Calculated values (r2SCAN, VASP) of the defect formation energy and density of states near the Fermi level are listed for 9 point defects in crystals that contain iridium.

| crystal | crystal structure | defect | defect formation energy (eV) | DOS within 0.4 eV of the Fermi level (states/eV per atom) |
|---|---|---|---|---|
| IrRuO4 | P-42_1m | O vacancy (next to 2 Ir and 1 Ru), cell of 23 atoms | 3.70 | 0.46 |
| Ir2RuWO8 | Cmm2 | Ir vacancy (site 2 of 2), cell of 23 atoms | 1.21 | 0.43 |
| MgIr2Si | Heusler | Mg-on-Si antisite, cell of 32 atoms | -0.93 | 0.13 |
| Ti4Ni3IrSi4 | Pm | Ni vacancy (site 1 of 3), cell of 23 atoms | 2.56 | 0.63 |
| PtIr7 | Cmmm | Pt vacancy, cell of 31 atoms | 1.58 | 0.98 |
| Ga3In5Ir4 | P-43m | H interstitial, cell of 49 atoms | 0.29 | 0.44 |
| Al4CoIr2 | R-3m | Al vacancy (11-fold site), cell of 27 atoms | 3.81 | 0.54 |
| BaGa6Ir | P4/mmm | Ga-on-Ir antisite, cell of 32 atoms | 1.05 | 0.32 |
| AlIr | R-3m | Al vacancy, cell of 31 atoms | 2.14 | 0.49 |

The Al vacancy in Al4CoIr2 has the highest defect formation energy in the table, 3.81 eV, and the Mg-on-Si antisite in MgIr2Si the lowest, -0.93 eV. Defect formation energy and density of states near the Fermi level mostly rise together: a higher defect formation energy usually means a higher density of states near the Fermi level. Counterexample: the O vacancy in IrRuO4 and the Pt vacancy in PtIr7. Defect formation energy: 3.70 eV and 1.58 eV. Density of states near the Fermi level: 0.46 states/eV per atom and 0.98 states/eV per atom. So the O vacancy in IrRuO4 has the higher defect formation energy and yet the lower density of states near the Fermi level. Defect energies are given for neutral defects, with atoms exchanged with the pure elements.